PBEsol calculations in SIESTA gave the bulk modulus and mean nearest-neighbour distance listed here for 11 crystals that contain phosphorus. The mean atomic mass follows directly from the formula. Some of these crystals exist only on paper, and calculations like these do not show which of them can be made.

| crystal | bulk modulus (GPa) | mean atomic mass (u) | mean nearest-neighbour distance (Å) |
|---|---|---|---|
| Mg6AsP3 (R-3m) | 57.17 | 31.4 | 2.61 |
| AlP (wurtzite) | 84.00 | 29.0 | 2.38 |
| In3AsP2 (I-4m2) | 62.08 | 80.2 | 2.58 |
| AlGa2As2P (Imm2) | 73.70 | 57.9 | 2.41 |
| Li3PO4 (I-42m) | 70.32 | 14.5 | 1.72 |
| InCdPS (R3m) | 66.27 | 72.6 | 2.52 |
| Al3BiSbP (P3m1) | 56.25 | 73.8 | 2.54 |
| In3As2P (I-4m2) | 59.56 | 87.5 | 2.61 |
| Bi4PClO4 (C2/m) | 68.07 | 96.6 | 2.44 |
| NiP2 (Pa-3) | 163.95 | 40.2 | 2.22 |
| In3As2P (P3m1) | 58.65 | 87.5 | 2.60 |

Broadly, bulk modulus and mean nearest-neighbour distance run opposite, so a higher bulk modulus usually means a smaller mean nearest-neighbour distance. Compare In3As2P (I-4m2) and Al3BiSbP: the bulk modulus is 59.56 GPa against 56.25 GPa, so higher for In3As2P (I-4m2), but the mean nearest-neighbour distance of In3As2P (I-4m2), 2.61 Å, is larger than the 2.54 Å of Al3BiSbP.